Table of surface energy and mean nearest-neighbour distance for films with (001) faces

The following table reports calculated surface energy and mean nearest-neighbour distance for 8 films with (001) faces. The calculations were made with EAM, and LAMMPS was used throughout.

```
crystal        crystal structure    film  surface energy (J/m²)  mean nearest-neighbour distance (Å)
CuAg(001)                 P2_1/m  17.9 Å                   1.11                                 2.59
Zr(001)                      fcc   4.5 Å                   1.38                                 3.21
FeNi2(001)                  P2/m  12.1 Å                   1.72                                 2.44
Fe(001)                      bcc   7.1 Å                   1.79                                 2.48
Co3Ni2Pt(001)           I4_1/amd  15.8 Å                   2.04                                 2.51
Ta(001)                      bcc   4.9 Å                   2.29                                 2.80
WMo(001)                    Imma   4.5 Å                   2.38                                 2.68
Ru(001)                      fcc   9.5 Å                   2.87                                 2.70
```

For the crystals listed, knowledge of the surface energy gives little indication of the mean nearest-neighbour distance. The values of mean nearest-neighbour distance lie between 2.44 Å, found for FeNi2(001), and 3.21 Å, found for Zr(001).